For 6 crystals of space group Imm2, the density and volume per atom shown below come from calculations with PBE, run in the unnamed code. The mean atomic mass is not a result of the calculations. It follows directly from the chemical formula.

| crystal | mean atomic mass (u) | density (g/cm³) | volume per atom (Å³) |
|---|---|---|---|
| AlN | 20 | 3.0 | 11.24 |
| Be3Se2S | 36 | 3.7 | 16.35 |
| GaF | 44 | 3.2 | 23.06 |
| SrCl2 | 53 | 3.0 | 29.09 |
| CeO2 | 57 | 7.0 | 13.60 |
| PbS | 120 | 5.4 | 36.72 |

As a rule, mean atomic mass and volume per atom rise together in this table. Not every pair fits. With a mean atomic mass of 57 u, CeO2 is ahead of GaF at 44 u, but its volume per atom of 13.60 Å³ is smaller than the 23.06 Å³ of GaF.